Calculated band gap, elastic constant C11 and elastic constant C33 of crystals that contain germanium

The table collects the calculated band gap, elastic constant C11 and elastic constant C33 of 6 crystals that contain germanium, obtained with r2SCAN as implemented in the unnamed plane-wave code.

| crystal | band gap (eV) | C11 (GPa) | C33 (GPa) |
|---|---|---|---|
| ZrGeTe (P4/nmm) | 0.00 | 170.9 | 24.76 |
| ZnGeSb2 (I-42d) | 0.15 | 82.5 | 82.60 |
| Sc2Ga4FeGe2 (I4/mmm) | 0.00 | 171.6 | 178.71 |
| Ge3N4 (P6_3/m) | 2.67 | 319.4 | 436.09 |
| HfGeO4 (P-42_1m) | 3.26 | 302.5 | 503.90 |
| GeO2 (P4_2/mnm) | 2.51 | 327.8 | 586.30 |

A broad positive relation between elastic constant C33 and band gap is seen: the crystals with a higher elastic constant C33 mostly show a larger band gap. Counter to the trend, Sc2Ga4FeGe2 shows a band gap of 0.00 eV, which is smaller than the 0.15 eV found for ZnGeSb2, even though Sc2Ga4FeGe2 has the higher elastic constant C33 (178.71 GPa against 82.60 GPa).